The minimum direct gaps were calculated for 16 crystals of space group I4/mcm. The method is mBJ. The program is VASP. Before these calculations, the structures were relaxed with r2SCAN. The column for mean atomic mass follows directly from each formula.

| crystal | mean atomic mass (u) | minimum direct gap (eV) |
|---|---|---|
| YScO3 | 36.37 | 4.2 |
| InTlSe2 | 119.29 | 1.4 |
| Tl3SeO4F | 86.12 | 4.0 |
| InTlTe2 | 143.60 | 1.2 |
| InAgI2 | 119.12 | 1.2 |
| TlBiSe2 | 142.83 | 1.0 |
| GaBiO3 | 65.34 | 2.6 |
| SrHfO3 | 62.82 | 5.6 |
| GaInSe2 | 85.62 | 0.3 |
| AlBiO3 | 56.79 | 2.7 |
| TlS | 118.22 | 1.7 |
| InTlS2 | 95.83 | 1.7 |
| SrSnO3 | 50.87 | 3.1 |
| SrTiO3 | 36.70 | 2.9 |
| TlSe | 141.68 | 1.2 |
| CaTiO3 | 27.19 | 3.3 |

The mean atomic mass and the minimum direct gap tend to move in opposite directions. A higher mean atomic mass mostly goes with a smaller minimum direct gap. Compare InTlSe2 and GaInSe2. InTlSe2 has a higher mean atomic mass, 119.29 u against 85.62 u. Yet its minimum direct gap is larger, 1.4 eV against 0.3 eV.

The trend likewise fails for Tl3SeO4F and AlBiO3. With 86.12 u, Tl3SeO4F has a higher mean atomic mass than AlBiO3 at 56.79 u. But Tl3SeO4F has a larger minimum direct gap: 4.0 eV against 2.7 eV. The 8 crystals that contain oxygen have a mean minimum direct gap of 3.5 eV. The others have a mean of 1.2 eV. The minimum direct gap is largest for SrHfO3 (5.6 eV) and smallest for GaInSe2 (0.3 eV).